### Results for point defects in crystals that contain magnesium: change in volume per atom, maximum gap near the Fermi level and distance to the site's neighbours

This table holds calculated change in volume per atom, maximum gap near the Fermi level and distance to the site's neighbours for 9 point defects in crystals that contain magnesium. The calculations used HSE06 and were run in VASP.

```
crystal,crystal structure,defect,change in volume (%),max. gap near the Fermi level (eV),mean distance to neighbours (Å)
MgCu2GeTe4,I-42m,25% As,-6.4,0.7,2.436
MgSe,wurtzite,"I-doped, cell of 72 atoms",1.6,3.5,2.948
MgGeO3,R-3,16.7% S,21.2,4.5,2.518
Mg2C3,Pnnm,16.7% O,1.3,1.8,1.992
Ba2MgAs2,Cmc2_1,"Sr-doped, cell of 30 atoms",-0.9,1.5,3.277
MgO,rock salt,"Na-doped, cell of 32 atoms",1.7,6.4,2.216
Mg2C,antifluorite,"Ga-doped, cell of 24 atoms",-1.0,1.3,2.276
Li2Mg2BiAs,P-4m2,25% Sn,-0.4,0.5,2.832
Mg2AlAgTe4,I-42m,"As-doped, cell of 40 atoms",-1.6,2.3,2.562
```

The maximum gap near the Fermi level ranges from 0.5 eV for Li2Mg2BiAs with 25% Sn to 6.4 eV for Na-doped MgO. Where the maximum gap near the Fermi level is larger, the change in volume per atom is mostly larger too. An exception: As-doped Mg2AlAgTe4 has a larger maximum gap near the Fermi level than Li2Mg2BiAs with 25% Sn (2.3 eV against 0.5 eV), yet its change in volume per atom of -1.6 % is smaller than the -0.4 % of Li2Mg2BiAs with 25% Sn.